For 18 crystals of three elements, the table gives the volume per atom and density that GPAW yields at the r2SCAN level.

| crystal | structure | volume per atom (Å³) | density (g/cm³) |
|---|---|---|---|
| KZnF3 | cubic perovskite | 13.246 | 4.0 |
| AlGaSe2 | I4/mcm | 23.648 | 4.5 |
| TaNbO5 | P2/m | 17.083 | 4.9 |
| Mg2CdN2 | P-3m1 | 12.629 | 5.0 |
| ZrTiSe4 | Imma | 24.565 | 5.1 |
| Ga5InN6 | P3m1 | 12.285 | 6.2 |
| Zr3TiZn8 | R3m | 16.070 | 7.3 |
| Li2AgPb | F-43m | 18.761 | 7.3 |
| Hg2TeS | P3m1 | 30.818 | 7.6 |
| TiCoSb | half-Heusler | 16.697 | 7.6 |
| HfTiO4 | P-4m2 | 10.460 | 7.7 |
| Pb2TeS | R-3m | 30.369 | 7.8 |
| RhAgO2 | R-3m | 12.008 | 8.4 |
| GaInBi2 | P4/mmm | 27.320 | 9.2 |
| PdPtTe4 | P2_1/c | 24.530 | 9.2 |
| Zr5Hf3N8 | P-6m2 | 11.874 | 9.6 |
| PtSiPb | half-Heusler | 21.151 | 11.3 |
| CoPtO2 | R-3m | 10.287 | 11.5 |

Across the table, the volume per atom gives no clear guide to the density. The density equals the mean atomic mass divided by the volume per atom. With the mass in u and the volume in Å³, multiplying by 1.6605 gives g/cm³.

A volume per atom of 10.460 Å³ for HfTiO4 and 10.287 Å³ for CoPtO2 puts the two close together, but the density sets them apart: 7.7 g/cm³ against 11.5 g/cm³. Averaged over the 3 crystals that contain tellurium, the volume per atom comes to 28.572 Å³, against 16.539 Å³ for the rest. The table places Hg2TeS at the top in volume per atom, with 30.818 Å³, and CoPtO2 at the bottom, with 10.287 Å³.